### Computed volume per atom and density for a set of crystals of space group Fm-3m

The volume per atom and density in this table belong to 9 crystals of space group Fm-3m and result from calculations with PBE in VASP. Unlike the other columns, the mean atomic mass comes from the chemical formula, not from a calculation.

```
crystal,mean atomic mass (u),volume per atom (Å³),density (g/cm³)
B,10.81,6.52,2.8
Al7Cu,31.55,15.70,3.3
CoSi3,35.80,12.81,4.6
Cs2AgBiBr6,106.21,37.81,4.7
BeSe3,61.48,18.23,5.6
NbBr3,83.15,22.58,6.1
HfO7,36.31,8.59,7.0
Ta3Cr,148.71,16.63,14.8
Ir,192.22,17.36,18.4
```

You can see a tendency for the mean atomic mass to be higher where the volume per atom is larger. The tendency breaks for Al7Cu and HfO7. With 15.70 Å³ against 8.59 Å³, the volume per atom of Al7Cu is larger, yet its mean atomic mass (31.55 u) is lower than that of HfO7 (36.31 u). The volume per atom is largest for Cs2AgBiBr6, at 37.81 Å³, and smallest for B, at 6.52 Å³.